Below are 8 point defects in crystals that contain arsenic. For each one, VASP calculations at the r2SCAN+D3(BJ) level give the maximum atomic spin moment and gap between filled and empty levels shown. Before these calculations, another method, r2SCAN, relaxed the structures.

```
crystal      crystal structure                                      defect  max. spin moment of an atom (μB)  gap between filled and empty levels (eV)
MgSiAs2O8                 Amm2  As vacancy (site 1 of 2), cell of 23 atoms                             0.805                                       0.0
Rb2Al2As2O7               Imm2                                     14.3% N                             0.566                                       1.4
Ag3AsS3                    R3c                                      25% Si                             0.239                                       0.6
B12AsP                     R3m   B vacancy (site 3 of 4), cell of 55 atoms                             0.156                                       0.6
BeSiAs2                  I-42d                As vacancy, cell of 31 atoms                             0.136                                       0.1
Al4As3P                  P-43m                  Pb-doped, cell of 32 atoms                             0.101                                       0.0
K2SnAs2                   Ibam                  Sb-doped, cell of 30 atoms                             0.091                                       0.3
Ca3AsCl3                 Pm-3m                Cl vacancy, cell of 27 atoms                             0.068                                       0.8
```

In this table the gap between filled and empty levels does not follow the maximum atomic spin moment in any clear way. The maximum atomic spin moment ranges from 0.068 μB for the Cl vacancy in Ca3AsCl3 up to 0.805 μB for the As vacancy in MgSiAs2O8.